Below you will find 8 crystals of two elements with their minimum direct gap and density, all of them computed with TPSS in VASP.

```
crystal  structure  minimum direct gap (eV)  density (g/cm³)
ZnS       wurtzite                      2.3              4.0
Ga2O3         C2/m                      2.3              5.8
Si3Ge5        P3m1                      0.5              4.2
BaCl2     fluorite                      6.0              3.5
SiSn        P6_3mc                      0.4              4.4
ZnSe      wurtzite                      1.5              5.1
BeO       wurtzite                      7.5              3.0
MgO      rock salt                      4.7              3.5
```

- As a rule, a larger minimum direct gap goes with a lower density in this table, with some exceptions.
- Compare Ga2O3 and Si3Ge5: the minimum direct gap is larger for Ga2O3 (2.3 eV, against 0.5 eV), but the density is higher (5.8 g/cm³, against 4.2 g/cm³).
- Ga2O3 has the highest density in the table, 5.8 g/cm³, and BeO the lowest, 3.0 g/cm³.